## Results for crystals that contain germanium: estimated Vickers hardness and transverse speed of sound

Calculations with PBEsol in the unnamed code were made for 9 crystals that contain germanium, and the estimated Vickers hardness and transverse speed of sound obtained from them are listed below.

```
crystal             estimated Vickers hardness (GPa)  transverse speed of sound (km/s)
GeSn (zinc blende)                               4.6                             2.361
GeSn2C (P3m1)                                    4.8                             2.272
Si2GeSn (Fmm2)                                   4.8                             2.808
Ge7Sn (Cm)                                       6.2                             2.759
Si3Ge4Sn (P-43m)                                 7.2                             3.273
Si2GeSn3N8 (Pm)                                  7.8                             3.157
Si8GeSn (P1)                                     8.3                             4.132
Si4GeSnN8 (Pm)                                  12.4                             4.405
GeC (zinc blende)                               22.9                             5.063
```

Of all the crystals listed, GeC had the highest transverse speed of sound and GeSn2C the lowest. The transverse speed of sound and the estimated Vickers hardness went largely together: a higher transverse speed of sound usually came with a higher estimated Vickers hardness. This did not hold for GeSn and GeSn2C. The transverse speed of sound of GeSn was higher (2.361 km/s against 2.272 km/s), while its estimated Vickers hardness was lower (4.6 GPa against 4.8 GPa).